# Calculated density and band gap of crystals that contain zinc

For 18 crystals that contain zinc, we calculated the density and band gap with PBE, using VASP 6.6.1. The results are collected in the table below.

| crystal | structure | density (g/cm³) | band gap (eV) |
|---|---|---|---|
| Zn3Pt3Sn2 | Pm | 11.1 | 0.000 |
| ScZnAu | P6_3/mmc | 9.3 | 0.000 |
| ZnPb2O3 | Immm | 9.1 | 0.710 |
| Zn2GePbO6 | R3 | 7.4 | 0.181 |
| ZnCdIN | R3m | 6.7 | 0.000 |
| ZnSiBi2 | P3m1 | 6.6 | 0.000 |
| ZnCuIN | R3m | 6.2 | 0.000 |
| SrZn2N2 | P-3m1 | 5.9 | 0.434 |
| SrZn2Sb2 | P-4m2 | 5.5 | 0.000 |
| SrZnTeO | Cmcm | 5.5 | 1.353 |
| LiZnSb | P6_3mc | 5.2 | 0.396 |
| LiZnSb | P4/nmm | 5.1 | 0.000 |
| Zn4PbS5 | I-4m2 | 4.6 | 1.294 |
| Mg3ZnO4 | Pmmm | 4.3 | 2.785 |
| Mg3Zn5O8 | Cm | 4.3 | 1.673 |
| MgZnO2 | I-42d | 4.1 | 1.945 |
| Mg2ZnCdS4 | I-42m | 3.2 | 2.283 |
| Li6ZnCl8 | Fm-3m | 2.4 | 4.411 |

Among these crystals, Zn3Pt3Sn2 has the highest density, 11.1 g/cm³, and Li6ZnCl8 the lowest, 2.4 g/cm³. The density and the band gap broadly move in opposite directions: a higher density usually goes with a smaller band gap. ZnPb2O3 runs against this trend. Its density is higher than that of LiZnSb (P4/nmm) (9.1 g/cm³ against 5.1 g/cm³), yet its band gap is larger (0.710 eV against 0.000 eV). Zn2GePbO6 and SrZn2Sb2 also depart from the trend. Although Zn2GePbO6 has the higher density of the two, 7.4 g/cm³ compared with 5.5 g/cm³, its band gap is larger, 0.181 eV against 0.000 eV. Taking only the 4 crystals that contain magnesium, the mean density comes to 4.0 g/cm³. Over all other entries it is 6.5 g/cm³.